## Crystals that contain beryllium: formation energy and effective electron mass

This table gives calculated formation energy and effective electron mass for 11 crystals that contain beryllium. The calculations used PBEsol and were run in GPAW.

```
crystal,structure,formation energy (eV/atom),electron mass (mₑ)
Be2GeSnP4,I-4,-0.25,0.33
BeCd4Te3Se2,Cm,-0.44,0.08
Zn2BeHgTe4,I-42m,-0.31,0.09
Be2SiGeAs3P,P1,-0.22,0.30
Zn4Be2Se3S3,Cm,-0.79,0.18
BeAg2SiS4,C2,-0.48,0.34
CsNaBeF4,P6_3,-3.00,0.56
BeCdSi2As4,I-4,-0.11,0.24
Be2SiGeAs4,I-4,-0.18,0.30
BeCd2Te2S,I-4m2,-0.42,0.13
Be2SiGeP4,I-4,-0.34,0.32
```

The formation energy is highest for BeCdSi2As4 (-0.11 eV/atom) and lowest for CsNaBeF4 (-3.00 eV/atom). There is no obvious link between the effective electron mass and the formation energy here.

Whether every one of these crystals can actually be made is beyond what these calculations show. Some exist only on paper.